Calculated elastic constant C44 and formation energy for crystals of space group P4/mmm that contain oxygen

The values in the following table are the elastic constant C44 and formation energy of 11 crystals of space group P4/mmm that contain oxygen. I obtained them from MACE-MPA-0 calculations carried out in MACE 0.3.16.

| crystal | C44 (GPa) | formation energy (eV/atom) |
|---|---|---|
| Sr2TaRuO6 | 57 | −2.58 |
| Eu2TiSnO6 | 84 | −2.78 |
| LiTi2BiO6 | 61 | −2.49 |
| TaRuPb2O6 | 43 | −1.76 |
| BaCaRu2O6 | 50 | −1.84 |
| SrTi2SnO6 | 86 | −2.82 |
| RbLaRu2O6 | 64 | −1.81 |
| Sr2NbGaO6 | 79 | −2.77 |
| Ba3Hf2SnO9 | 87 | −3.13 |
| SrHf2SnO6 | 49 | −3.05 |
| CsGaRe2O6 | 46 | −1.41 |

Where one crystal has a higher elastic constant C44 than another, its formation energy is usually lower. The formation energy of RbLaRu2O6 is higher than that of SrHf2SnO6 (−1.81 eV/atom against −3.05 eV/atom), even though RbLaRu2O6 has the higher elastic constant C44 (64 GPa against 49 GPa). Taking only the 4 crystals that contain tin, I get a mean elastic constant C44 of 76 GPa. For the rest the mean is 57 GPa.